**Calculated effective electron mass and isotopically pure lattice thermal conductivity at 300 K of crystals with the wurtzite structure**

We calculate the effective electron mass and isotopically pure lattice thermal conductivity at 300 K of 7 crystals with the wurtzite structure with PBEsol, using Quantum ESPRESSO 7.5, and collect the results in the table below.

| crystal | electron mass (mₑ) | lattice thermal conductivity at 300 K, single isotopes (W/(m K)) |
|---|---|---|
| AlAs | 0.297 | 61.2 |
| MgSe | 0.188 | 18.1 |
| ZnTe | 0.088 | 17.2 |
| BAs | 0.309 | 1029.6 |
| AlP | 0.318 | 78.2 |
| BP | 0.341 | 472.2 |
| CdTe | 0.057 | 4.7 |

Among the crystals, BP reaches the largest effective electron mass with 0.341 mₑ, while CdTe shows the smallest effective electron mass with 0.057 mₑ. Sorting by isotopically pure lattice thermal conductivity at 300 K, we find that the effective electron mass mostly rises along with it. BAs departs from this tendency. Its isotopically pure lattice thermal conductivity at 300 K is higher than that of AlP (1029.6 W/(m K) against 78.2 W/(m K)), but its effective electron mass is smaller (0.309 mₑ against 0.318 mₑ).